**Results for crystals of four elements: reflectances at 589 nm**

For 6 crystals of four elements, the table reports the reflectances at 589 nm as calculated with G0W0+BSE in VASP. A separate method, HSE06, supplies the relaxed crystal structures used here. Unlike the other columns, the mean atomic mass follows directly from the formula, not from the calculations.

| crystal | structure | mean atomic mass (u) | reflectance at 589 nm (%) |
|---|---|---|---|
| LaYAl2O6 | P4/mmm | 38 | 13.1 |
| Sr2ZrSnO6 | P4/mmm | 48 | 11.0 |
| Ti2SnPbO6 | I4mm | 52 | 17.2 |
| Ba2BiSbO6 | R-3 | 70 | 15.6 |
| ZrSnPb2O6 | P4/mmm | 72 | 20.8 |
| Ba2TaBiO6 | C2/m | 76 | 16.7 |

No crystal here exceeds ZrSnPb2O6 in reflectance at 589 nm (20.8 %), and none falls below Sr2ZrSnO6 (11.0 %). In most pairs of crystals, the one with the higher mean atomic mass also has the higher reflectance at 589 nm. Sr2ZrSnO6 runs against this trend. Its mean atomic mass is higher than that of LaYAl2O6 (48 u against 38 u), yet its reflectance at 589 nm is lower (11.0 % against 13.1 %).